**Crystals that contain bismuth: volume per atom and Young's modulus**

The table below lists the volume per atom and Young's modulus of 9 crystals that contain bismuth. I calculated all values with PET-OMAD-S in UPET 0.3.1.

| crystal | structure | volume per atom (Å³) | Young's modulus (GPa) |
|---|---|---|---|
| LiIn2BiSe2 | I-4m2 | 29.5 | 26.60 |
| Y4GaPd4Bi | P4/m | 21.2 | 83.80 |
| InBi | P4/mmm | 28.4 | 23.50 |
| Ca5Bi3 | P6_3/mcm | 31.4 | 58.35 |
| In3Au2Bi | R3m | 24.7 | 32.41 |
| Sr5CaBi2N2 | I4/mmm | 26.8 | 98.35 |
| Li2AgBi | Pm-3m | 18.5 | 30.24 |
| WBiAs | Pmn2_1 | 21.6 | 142.16 |
| BaBi3 | Cu3Au type | 32.4 | 53.37 |

The volume per atom ranges from 18.5 Å³ for Li2AgBi up to 32.4 Å³ for BaBi3. Volume per atom does not follow Young's modulus here in any way I can make out.